For 17 crystals of two elements we compute the elastic constant C12, density and mean nearest-neighbour distance with LDA in SIESTA 5.4.2. The table gives the values. The column for the mean atomic mass follows from each formula and needs no calculation.

| crystal | structure | C12 (GPa) | density (g/cm³) | mean nearest-neighbour distance (Å) | mean atomic mass (u) |
|---|---|---|---|---|---|
| AuSb2 | fluorite | 82.76 | 9.5 | 2.924 | 147 |
| TaGe | zinc blende | 106.08 | 9.0 | 2.478 | 127 |
| HgS | wurtzite | 80.92 | 8.0 | 2.497 | 116 |
| YSb | rock salt | 18.07 | 6.3 | 3.033 | 105 |
| GeSn | zinc blende | 39.47 | 5.6 | 2.639 | 96 |
| CuSe | P4_2/mmc | 34.05 | 5.9 | 2.382 | 71 |
| HfO2 | rutile | 219.37 | 9.7 | 2.059 | 70 |
| PdS | NiAs type | 165.81 | 7.5 | 2.487 | 69 |
| InN | zinc blende | 122.99 | 7.0 | 2.153 | 64 |
| ScGe | rock salt | 22.57 | 5.0 | 2.702 | 59 |
| GaP | wurtzite | 54.55 | 4.2 | 2.344 | 50 |
| CuS | P4_2/mmc | 43.66 | 4.6 | 2.254 | 48 |
| Cu2O | Pn-3m | 136.85 | 6.5 | 1.810 | 48 |
| Na3Sb | P6_3/mmc | 17.20 | 2.9 | 3.053 | 48 |
| Mg3As2 | P-3m1 | 51.43 | 3.6 | 2.654 | 45 |
| ZrO2 | fluorite | 131.35 | 6.4 | 2.184 | 41 |
| ZnO | zinc blende | 166.51 | 5.9 | 1.954 | 41 |

Sorting by mean nearest-neighbour distance, we find that the elastic constant C12 mostly falls as the mean nearest-neighbour distance rises. A case that does not fit is the comparison of AuSb2 (mean nearest-neighbour distance 2.924 Å, elastic constant C12 82.76 GPa) with CuSe (mean nearest-neighbour distance 2.382 Å, elastic constant C12 34.05 GPa), where the larger mean nearest-neighbour distance is accompanied by a higher elastic constant C12. Close values of the mean nearest-neighbour distance (2.497 Å for HgS, 2.487 Å for PdS) do not bring close values of the elastic constant C12, which are 80.92 GPa and 165.81 GPa. The mean elastic constant C12 is 163.52 GPa among the 4 crystals that contain oxygen and 64.58 GPa among the others. Among the crystals, HfO2 reaches the highest elastic constant C12 with 219.37 GPa, while Na3Sb shows the lowest elastic constant C12 with 17.20 GPa. As a rule, LDA yields volumes a little below the measured ones and densities a little above them.